**Calculated minimum direct gap and electron affinity of films that contain tellurium**

For 17 films that contain tellurium, the minimum direct gap and electron affinity given below were calculated with PBE using CP2K. The calculations start from structures that had already been relaxed with PBEsol.

```
crystal            crystal structure    film  minimum direct gap (eV)  electron affinity (eV)
Ge4SnTe4Se(11-20)                R3m   6.3 Å                     0.54                    4.21
Hg5TeSe2S2(100)                 Imm2   4.3 Å                     0.92                    4.20
Sc2GeTe2Se2(100)                Imm2   5.6 Å                     1.14                    4.15
Sn2Pb3Te4Se(100)                I4mm   8.9 Å                     0.50                    4.06
Pb2TeSe(110)                  Pmc2_1   9.5 Å                     0.44                    4.01
Sc2Sb2Te5Se(010)                  Cm   4.0 Å                     0.95                    3.99
CdPb3Te4(100)                   C2/m   7.3 Å                     0.63                    3.90
Pb5TeSe4(100)                   C2/m  18.9 Å                     0.52                    3.85
TlBiTe2(11-20)                  R-3m   9.0 Å                     0.94                    3.78
ScAlTeC(11-20)                   R3m   3.8 Å                     1.43                    3.70
Zn2TeS(11-20)                    R3m   6.1 Å                     1.96                    3.68
Pb2Bi2Te5(010)                    Cm  12.7 Å                     0.80                    3.56
Cd5Te2SeS2(11-20)                R3m   4.3 Å                     2.12                    3.33
ZnTe(10-10)                 wurtzite  14.8 Å                     1.64                    3.22
Y2TeO6(10-11)                    R-3   9.8 Å                     2.88                    3.12
BaLiTeF(100)                  P4/nmm   6.7 Å                     1.61                    2.20
K4TeSe(11-20)                   R-3m  11.1 Å                     1.86                    1.92
```

The electron affinity ranges from 1.92 eV for K4TeSe(11-20) to 4.21 eV for Ge4SnTe4Se(11-20). As the minimum direct gap increases, the electron affinity tends to decrease.

Sc2GeTe2Se2(100) has a larger minimum direct gap than Pb5TeSe4(100) (1.14 eV against 0.52 eV), yet its electron affinity is larger, at 4.15 eV against 3.85 eV. Another counterexample is Ge4SnTe4Se(11-20), whose minimum direct gap is larger than that of Pb2TeSe(110) (0.54 eV against 0.44 eV), while its electron affinity, at 4.21 eV, is larger than the 4.01 eV of Pb2TeSe(110). Although their minimum direct gap is almost equal (1.64 eV for ZnTe(10-10), 1.61 eV for BaLiTeF(100)), the two crystals differ markedly in electron affinity, with 3.22 eV and 2.20 eV.